Below are mean nearest-neighbour distance and band gap of 14 crystals that contain nitrogen. None of the values is measured. They were computed in ABINIT with revPBE. Mean atomic mass comes from the chemical formula, not from the calculations.

| crystal | mean nearest-neighbour distance (Å) | mean atomic mass (u) | band gap (eV) |
|---|---|---|---|
| BN (zinc blende) | 1.5702 | 12.4 | 4.6 |
| AlB3N4 (P-43m) | 1.6472 | 14.4 | 3.7 |
| ScAl3N4 (P-43m) | 1.9567 | 22.7 | 3.3 |
| GaAl3N4 (P-43m) | 1.9248 | 25.8 | 3.2 |
| AlBN2 (P-4m2) | 1.7047 | 16.5 | 3.1 |
| Hf5SiN8 (F-43m) | 2.0186 | 73.8 | 1.1 |
| ScAlN2 (P4/mmm) | 2.1691 | 25.0 | 0.8 |
| ZnSiN2 (R3m) | 1.7940 | 30.4 | 0.6 |
| InN (wurtzite) | 2.2001 | 64.4 | 0.0 |
| MgSnN2 (P3m1) | 2.0764 | 42.8 | 0.0 |
| VN (WC type) | 2.0708 | 32.5 | 0.0 |
| InN (zinc blende) | 2.1998 | 64.4 | 0.0 |
| TaN (WC type) | 2.2424 | 97.5 | 0.0 |
| NbN (WC type) | 2.2432 | 53.5 | 0.0 |

Sorting by band gap roughly reverses the order by mean nearest-neighbour distance. The crystals with a larger band gap mostly show a smaller mean nearest-neighbour distance. Compare ScAl3N4 with AlBN2. The band gap of ScAl3N4 is larger, at 3.3 eV against 3.1 eV. The mean nearest-neighbour distance of ScAl3N4 is larger, at 1.9567 Å against 1.7047 Å. This breaks the trend.

The series VN 2.0708 Å, NbN 2.2432 Å, TaN 2.2424 Å changes one element, moving down its group. The mean nearest-neighbour distance rises at some steps and falls at others. The largest mean nearest-neighbour distance belongs to NbN, at 2.2432 Å. The smallest belongs to BN, at 1.5702 Å.